Maximum shift of a host atom, outward shift of the neighbours and defect formation energy of point defects in crystals that contain titanium

Table 1 lists the maximum shift of a host atom, outward shift of the neighbours and defect formation energy of 8 point defects in crystals that contain titanium. I calculated all values with MACE-MPA-0 in MACE.

| crystal | crystal structure | defect | max. shift of a host atom (Å) | mean outward shift of neighbours (Å) | defect formation energy (eV) |
|---|---|---|---|---|---|
| HfTiO4 | P2_1 | Hf vacancy, cell of 23 atoms | 0.795 | 0.26 | 14.86 |
| TiNb2MoN4 | P-3m1 | Nb-on-Mo antisite, cell of 32 atoms | 0.018 | 0.02 | -1.41 |
| ZrHf2TiO8 | Cmm2 | O vacancy (site 4 of 4), cell of 23 atoms | 0.362 | 0.28 | 5.12 |
| TiPtSi | Pnma | Si-on-Ti antisite, cell of 24 atoms | 0.191 | 0.01 | 3.28 |
| Ti3CN2 | P2_1/m | Ti vacancy (next to 2 C and 4 N), cell of 23 atoms | 0.078 | 0.07 | 5.14 |
| TiMoN2 | P-3m1 | Ti-on-Mo antisite, +0.5% biaxial strain in the (0001) plane, cell of 36 atoms | 0.059 | -0.03 | -2.36 |
| TiSiC2 | R3m | C-on-Si antisite, cell of 28 atoms | 0.382 | -0.29 | 3.63 |
| Ti4AlGeC2 | P-6m2 | Al-on-Ti antisite (site 1 of 2), cell of 32 atoms | 0.034 | 0.00 | 1.70 |

The defect formation energy ranges from -2.36 eV for the Ti-on-Mo antisite in TiMoN2 to 14.86 eV for the Hf vacancy in HfTiO4. As a rule, though not without exception, a crystal with a larger maximum shift of a host atom also has a higher defect formation energy here.

I find a departure from this tendency in the C-on-Si antisite in TiSiC2 and the Ti vacancy in Ti3CN2. The maximum shift of a host atom is 0.382 Å for the C-on-Si antisite in TiSiC2 and 0.078 Å for the Ti vacancy in Ti3CN2, so it is larger for the C-on-Si antisite in TiSiC2, yet the defect formation energy of the C-on-Si antisite in TiSiC2, 3.63 eV, is lower than the 5.14 eV of the Ti vacancy in Ti3CN2. The mean defect formation energy is 0.46 eV among the 3 crystals that contain nitrogen and 5.72 eV among those that do not.

The reported defect energies apply to neutral defects and use the pure elements as the source and sink of atoms.